### The net spin moment per atom and band gap on the k-point mesh of crystals that contain fluorine

The table below lists the net spin moment per atom and band gap on the k-point mesh of 15 crystals that contain fluorine, calculated with PBE+U in VASP 6.6.1. A gap below 0.1 eV counts as zero.

\begin{tabular}{lrr}
\hline
crystal & net moment per atom (μB) & gap on the k-point mesh (eV) \\
\hline
Mn2CrCu6F18 (P-3m1) & 0.30 & 0.00 \\
Ba3Ni2O5F2 (I4/mmm) & 0.17 & 0.00 \\
ZrMnCu2F8 (I-4) & 0.42 & 0.61 \\
Li6V2CrF18 (C2/m) & 0.15 & 0.93 \\
RbCoRhF6 (Imma) & 0.00 & 1.14 \\
V4Ni2O9F3 (Amm2) & 0.39 & 1.46 \\
Li3MnF7 (R3m) & 0.27 & 1.79 \\
YV2F11 (I4/mcm) & 0.14 & 1.92 \\
Li2CoF5 (C2/c) & 0.00 & 2.14 \\
K2MgVF7 (Imma) & 0.18 & 2.56 \\
Cs2FeCoF6 (P-3m1) & 0.70 & 2.67 \\
CaFe2F8 (I422) & 0.00 & 2.89 \\
K2MgFeF6 (Cmmm) & 0.40 & 3.59 \\
Rb2KMn2F7 (I4/mmm) & 0.00 & 3.90 \\
BaSrFeF6 (Aea2) & 0.44 & 3.92 \\
\hline
\end{tabular}

A mean net spin moment per atom of 0.39 μB is found for the 4 crystals that contain iron, compared with 0.18 μB for the rest. The values in the table reveal no clear connection between net spin moment per atom and band gap on the k-point mesh. Not all of these crystals are necessarily accessible in practice. The calculations do not address this, and some exist only on paper.